Listed below are 17 crystals that contain vanadium with their densities of states near the Fermi level, calculated in VASP at the PW91 level. Structural relaxation was done in advance, with PBEsol. The mean atomic mass follows from the chemical formula and is not a result of the calculations.

| crystal | structure | DOS within 0.2 eV of the Fermi level (states/eV per atom) | mean atomic mass (u) |
|---|---|---|---|
| TiVO4 | Cmmm | 0.48 | 27.1 |
| VCr3B3C | Amm2 | 0.66 | 31.4 |
| Ti3VSi4 | Pmmm | 0.63 | 38.4 |
| V2N | P-31m | 0.54 | 38.6 |
| VAlAsN | P3m1 | 0.55 | 41.7 |
| V2SeO2 | I4/mmm | 0.50 | 42.6 |
| VWO5 | I4mm | 0.32 | 45.0 |
| Ti2TaVC4 | C2/m | 0.37 | 47.0 |
| V2ZnAl | P4/mmm | 0.72 | 48.6 |
| ZrVSiGe | Pmm2 | 0.85 | 60.7 |
| VPdSi | P4/nmm | 0.99 | 61.8 |
| VSe | NiAs type | 1.03 | 65.0 |
| VSe | rock salt | 1.53 | 65.0 |
| VSe | wurtzite | 0.76 | 65.0 |
| V3Sn | P6_3/mmc | 1.32 | 67.9 |
| VBiSe4 | Cmmm | 0.74 | 96.0 |
| V2Cu3Ir3 | P-4m2 | 0.95 | 108.6 |

The mean atomic mass and the density of states near the Fermi level tend to rise together: where the mean atomic mass is higher, the density of states near the Fermi level is mostly higher as well. The tendency does not hold for Ti2TaVC4 compared with VCr3B3C. Although the mean atomic mass of Ti2TaVC4 is higher, at 47.0 u against 31.4 u, its density of states near the Fermi level of 0.37 states/eV per atom is lower than the 0.66 states/eV per atom of VCr3B3C.